The values of elastic constant C44, formation energy and Poisson's ratio shown here for 12 crystals that contain scandium come from PET-MAD-S 1.6 calculations carried out in UPET 0.3.1.

| crystal | C44 (GPa) | formation energy (eV/atom) | Poisson's ratio |
|---|---|---|---|
| ScZn3B (Pm-3m) | 9 | 0.14 | 0.46 |
| Lu2ScCd9 (P-3m1) | 20 | -0.22 | 0.33 |
| ScCu2 (I4/mmm) | 50 | -0.25 | 0.32 |
| NaScAg2As2 (P-62m) | 28 | -0.63 | 0.29 |
| Sc2ZnPd (Heusler) | 49 | -0.68 | 0.31 |
| ScGaP2 (R-3m) | 17 | -0.71 | 0.38 |
| ScAl2In3N6 (P31m) | 65 | -0.86 | 0.31 |
| ScAlIn2N4 (P3m1) | 55 | -0.87 | 0.32 |
| LaScAlN3 (P3m1) | 95 | -1.47 | 0.29 |
| Y2ScInN4 (R3m) | 91 | -1.52 | 0.24 |
| Sc4AlN5 (I4/m) | 179 | -2.01 | 0.19 |
| Y2Sc3N5 (I4/mmm) | 141 | -2.06 | 0.17 |

On the whole, crystals with a higher formation energy have a lower elastic constant C44, though the trend is not strict. This does not hold for ScCu2 and ScGaP2. The formation energy of ScCu2 is higher (-0.25 eV/atom against -0.71 eV/atom), but its elastic constant C44 of 50 GPa is higher than the 17 GPa of ScGaP2. The mean formation energy is -1.46 eV/atom for the 6 crystals that contain nitrogen and -0.39 eV/atom for all the others.